The table below lists the maximum shift of a host atom and outward shift of the neighbours of 6 iodine vacancies, as calculated with rev-vdW-DF2 in VASP.

\begin{tabular}{lrrrr}
\hline
crystal & crystal structure & defect & max. shift of a host atom (Å) & mean outward shift of neighbours (Å) \\
\hline
GeIBr & P3m1 & I vacancy, cell of 26 atoms & 0.27 & -0.19 \\
NiI2 & R-3m & I vacancy, cell of 23 atoms & 0.21 & 0.21 \\
PbI2 & CdI2 type & I vacancy, −3\% biaxial strain in the (0001) plane, cell of 26 atoms & 0.27 & -0.21 \\
TaI2Cl2 & Immm & I vacancy (site 2 of 2), cell of 29 atoms & 0.16 & 0.09 \\
BiI & C2/m & I vacancy (site 1 of 2), cell of 23 atoms & 0.48 & -0.40 \\
Ge3I4Br2 & P-3m1 & I vacancy (site 2 of 2), cell of 35 atoms & 0.25 & -0.20 \\
\hline
\end{tabular}

Of the crystals listed, the I vacancy in NiI2 has the largest outward shift of the neighbours (0.21 Å), while the I vacancy in BiI has the smallest outward shift of the neighbours (-0.40 Å). Crystals with a larger outward shift of the neighbours are generally found to have a smaller maximum shift of a host atom, although the trend is not followed in every case. If the I vacancy in GeIBr is compared with the I vacancy in Ge3I4Br2, the tendency is seen to be reversed. The outward shift of the neighbours of the I vacancy in GeIBr (-0.19 Å) is larger than that of the I vacancy in Ge3I4Br2 (-0.20 Å), whereas its maximum shift of a host atom (0.27 Å) is larger than that of the I vacancy in Ge3I4Br2 (0.25 Å).